The substitution energy and distance to the site's neighbours reported here for 15 molybdenum-doped crystals are calculated values. I obtained them with PBEsol, as implemented in the unnamed code, and list them in the table.

| crystal | crystal structure | defect | substitution energy (eV) | mean distance to neighbours (Å) |
|---|---|---|---|---|
| TiCr2 | cubic Laves | Mo-doped, cell of 24 atoms | 0.3 | 2.47 |
| TaAgO3 | R-3c | Mo-doped, cell of 40 atoms | 3.7 | 1.95 |
| Rh | fcc | Mo-doped, cell of 27 atoms | -1.3 | 2.65 |
| Ta2RuW | P4/mmm | Mo-doped, cell of 32 atoms | 0.9 | 2.74 |
| Ti3Se4 | P6_3/m | Mo-doped, cell of 28 atoms | 1.9 | 2.58 |
| ZrHf2Ti2N5 | C2/m | Mo-doped, cell of 30 atoms | 2.8 | 2.25 |
| SrTiO3 | cubic perovskite | Mo-doped, cell of 40 atoms | 3.9 | 1.95 |
| In2O3 | R-3c | Mo-doped, cell of 40 atoms | 0.8 | 2.07 |
| YTaO4 | C2/c | Mo-doped, cell of 24 atoms | 3.7 | 1.88 |
| CrIr3 | Cu3Au type | Mo-doped, cell of 32 atoms | -0.3 | 2.69 |
| ScB2 | P6/mmm | Mo-doped, cell of 54 atoms | -0.1 | 2.47 |
| NbB2 | P6/mmm | Mo-doped, cell of 24 atoms | 1.3 | 2.42 |
| Li2TaNbO6 | R3 | Mo-doped, cell of 40 atoms | 3.8 | 1.95 |
| ZrTi4N5 | C2/m | Mo-doped, cell of 30 atoms | 2.9 | 2.18 |
| Nb2Ni | I4/mcm | Mo-doped, cell of 24 atoms | 0.3 | 2.95 |

At 2.95 Å, the distance to the site's neighbours of Mo-doped Nb2Ni is the largest in the table. The smallest distance to the site's neighbours, 1.88 Å, belongs to Mo-doped YTaO4. The distance to the site's neighbours and the substitution energy broadly run against each other in this table. A larger distance to the site's neighbours usually comes with a lower substitution energy. The trend breaks down for Mo-doped Ta2RuW relative to Mo-doped ScB2. Its distance to the site's neighbours is larger, at 2.74 Å against 2.47 Å, but its substitution energy is higher, at 0.9 eV against -0.1 eV. Averaged over the 5 crystals that contain oxygen, the distance to the site's neighbours is 1.96 Å. For the other crystals the mean is 2.54 Å.

Each defect is treated as neutral, and atoms exchanged in forming it are referred to the pure elements.